Crystals of space group Pnma and their maximum instantaneous d-shell moment and quasiparticle mass enhancement

We ran PBEsol+DMFT calculations in w2dynamics on 6 crystals of space group Pnma, and what you see in the table are the resulting maximum instantaneous d-shell moment and quasiparticle mass enhancement. The structures weren't relaxed again. They had been relaxed with r2SCAN before. DMFT describes the paramagnet at 600 K. You get the mean atomic mass straight from the formula, so it isn't a calculated result.

```
crystal  max. instantaneous moment of a d shell (μB)  mean atomic mass (u)  mass enhancement
PdSi                                           0.779                 67.25               1.0
NiGe                                           0.985                 65.66               1.2
Al2Ru                                          1.390                 51.68               1.1
VO2                                            1.586                 27.65               2.1
TiSi                                           1.638                 37.98               1.1
VS                                             1.905                 41.50               1.5
```

Among these crystals, VO2 has the largest quasiparticle mass enhancement, 2.1, while PdSi has the smallest, 1.0. There's a tendency here in the other direction. Where the mean atomic mass is higher, the quasiparticle mass enhancement is usually smaller. Not every crystal fits, though. NiGe has a mean atomic mass of 65.66 u against 37.98 u for TiSi, but its quasiparticle mass enhancement, at 1.2, is larger than the 1.1 of TiSi.